The table lists the defect formation energy and gap between filled and empty levels of 6 point defects in crystals that contain germanium. All values were calculated with PBE+D3 in CP2K.

| crystal | crystal structure | defect | defect formation energy (eV) | gap between filled and empty levels (eV) |
|---|---|---|---|---|
| SiGeSn2O8 | C2 | Li interstitial, cell of 25 atoms | -2.386 | 0.000 |
| GeSeS | P3m1 | S-on-Se antisite (site 1 of 2), cell of 24 atoms | -0.290 | 0.000 |
| Ge3N4 | P31c | Cu interstitial, cell of 29 atoms | 2.731 | 0.000 |
| ZnGeP2 | I-42d | Zn vacancy, cell of 31 atoms | 3.144 | 0.000 |
| SiGeO4 | Pc | Ge-on-Si antisite, cell of 24 atoms | 3.651 | 3.995 |
| GeO2 | P4_2/mnm | O vacancy, cell of 23 atoms | 4.325 | 1.120 |

The highest defect formation energy belongs to the O vacancy in GeO2 (4.325 eV), the lowest defect formation energy to the Li interstitial in SiGeSn2O8 (-2.386 eV). As a rule, a larger gap between filled and empty levels comes with a higher defect formation energy here, with some exceptions. The Ge-on-Si antisite in SiGeO4 and the O vacancy in GeO2 are an exception. The Ge-on-Si antisite in SiGeO4 has a larger gap between filled and empty levels than the O vacancy in GeO2 (3.995 eV and 1.120 eV), but a lower defect formation energy (3.651 eV and 4.325 eV).